# Computed width of the top valence band and c/a ratio of selected crystals that contain oxygen

For each of 17 crystals that contain oxygen, the table lists the width of the top valence band and c/a ratio. These are computed values, obtained with PBE as implemented in the unnamed code.

| crystal | structure | top valence band width (eV) | c/a |
|---|---|---|---|
| BiOF | P4/nmm | 1.1 | 1.64 |
| La2O3 | P-3m1 | 0.4 | 1.57 |
| KNbO3 | P4mm | 1.5 | 1.06 |
| InGaZnO4 | R3m | 0.5 | 7.78 |
| GeO2 | rutile | 1.8 | 0.65 |
| ZrO2 | P4_2/nmc | 0.9 | 1.46 |
| TiO2 | anatase | 0.8 | 2.56 |
| Al2O3 | corundum | 0.6 | 2.73 |
| WO3 | P6/mmm | 1.1 | 0.51 |
| YOF | R-3m | 0.5 | 5.00 |
| PbTiO3 | P4mm | 1.4 | 1.25 |
| LiNbO3 | R-3c | 0.4 | 2.64 |
| TiO2 | rutile | 1.6 | 0.64 |
| HfO2 | P4_2/nmc | 0.9 | 1.46 |
| SiO2 | rutile | 2.6 | 0.64 |
| Ga2O3 | corundum | 0.4 | 2.69 |
| SiO2 | P3_221 | 0.6 | 1.10 |

As a rule, the c/a ratio is smaller where the width of the top valence band is larger, though the rule is not strict. The tendency does not hold for BiOF and SiO2 (P3_221). With 1.1 eV against 0.6 eV, BiOF has the larger width of the top valence band, but with 1.64 against 1.10, its c/a ratio is larger.